Density and mean nearest-neighbour distance of crystals that contain platinum

The following 14 crystals that contain platinum are listed with their density and mean nearest-neighbour distance, as calculated with r2SCAN in the unnamed program. Mean atomic masses are given for reference. They follow from the chemical formulas and are not results of the calculations.

```
crystal        structure  density (g/cm³)  mean nearest-neighbour distance (Å)  mean atomic mass (u)
Au3Pt2              R-3m             19.7                                2.840                196.21
Ta4NiPt             I422             16.4                                2.622                162.93
CrPdPt2           P4/mmm             15.5                                2.751                137.14
PtO             P4_2/mmc             13.6                                2.045                105.54
LaZnPt2           P4/mmm             12.8                                2.816                148.61
PtGe            wurtzite             12.3                                2.462                133.86
Sc2PtIr           P4/mmm             11.6                                2.809                119.30
Cu2Pt       antifluorite             11.3                                2.484                107.39
TaAl5Pt2          I4/mmm              9.6                                2.595                 88.25
Ti2PdPtGe2         P-4m2              8.6                                2.564                 90.42
Y2Pt2O7            Fd-3m              8.5                                2.070                 61.82
Ti2NiPtSi2        Pmn2_1              8.1                                2.432                 67.61
Ca2TiPtO6           I4/m              6.1                                2.039                 41.91
Cs2PtClF5           I4mm              4.9                                2.276                 65.70
```

The mean nearest-neighbour distance ranges from 2.039 Å for Ca2TiPtO6 to 2.840 Å for Au3Pt2. The mean atomic mass generally follows the mean nearest-neighbour distance. A larger mean nearest-neighbour distance usually comes with a higher mean atomic mass, though not in every case. One counterexample is TaAl5Pt2, whose mean nearest-neighbour distance of 2.595 Å is larger than that of PtGe (2.462 Å), although its mean atomic mass, 88.25 u, is lower than the 133.86 u of PtGe. With 2.840 Å and 2.809 Å, Au3Pt2 and Sc2PtIr are nearly matched in mean nearest-neighbour distance. In mean atomic mass, however, they differ clearly: 196.21 u for Au3Pt2 and 119.30 u for Sc2PtIr.